I calculated the minimum direct gaps of 7 crystals of space group R-3m with PBE+D3. The program used was CP2K. The results are collected in the table. The crystal structures had been relaxed with PBEsol before these calculations. The mean atomic mass is not a calculated result. It follows directly from the chemical formula.

```
crystal     mean atomic mass (u)  minimum direct gap (eV)
Ba2Ga2HgO6                    65                     0.72
MgGeN2                        31                     2.83
Ga2HgPb2O6                    77                     1.44
LaAgO2                        70                     3.11
Sr2Ga2HgO6                    56                     0.68
Ca2Ga2HgO6                    47                     0.70
Cu2O                          48                     1.10
```

Knowing the minimum direct gap of a crystal in this table does not help much to guess its mean atomic mass. The largest minimum direct gap in the table belongs to LaAgO2 (3.11 eV). The smallest minimum direct gap belongs to Sr2Ga2HgO6 (0.68 eV).